For 8 point defects in crystals that contain zirconium, the maximum gap near the Fermi level and maximum atomic spin moment were calculated with r2SCAN+rVV10, using the unnamed plane-wave code, and are collected in the following table. Structural relaxation had been carried out beforehand with r2SCAN.

| crystal | crystal structure | defect | max. gap near the Fermi level (eV) | max. spin moment of an atom (μB) |
|---|---|---|---|---|
| ZrHf3O8 | I-42m | Hf vacancy (site 1 of 2), cell of 23 atoms | 3.26 | 0.74 |
| ZrTi3O8 | Pm | Ti interstitial, cell of 25 atoms | 2.99 | 0.68 |
| ZrTiPb2O6 | P4mm | Al-doped, cell of 30 atoms | 2.89 | 0.27 |
| Ba3Zr2O7 | I4/mmm | O vacancy (site 2 of 3), cell of 23 atoms | 2.81 | 0.00 |
| Ba4Zr3SnO12 | P4/mmm | Zr vacancy (site 1 of 2), cell of 39 atoms | 2.61 | 0.51 |
| ScZrTaO6 | P4_2nm | Ta vacancy, cell of 35 atoms | 2.42 | 1.11 |
| ZrO2 | Pca2_1 | N-doped, cell of 24 atoms | 2.20 | 0.65 |
| ZrTiO4 | C2/m | V-doped, cell of 36 atoms | 2.06 | 0.71 |

The maximum gap near the Fermi level is largest for the Hf vacancy in ZrHf3O8 (3.26 eV) and smallest for V-doped ZrTiO4 (2.06 eV). When the crystals are compared by maximum atomic spin moment and by maximum gap near the Fermi level, no clear connection between the two is found.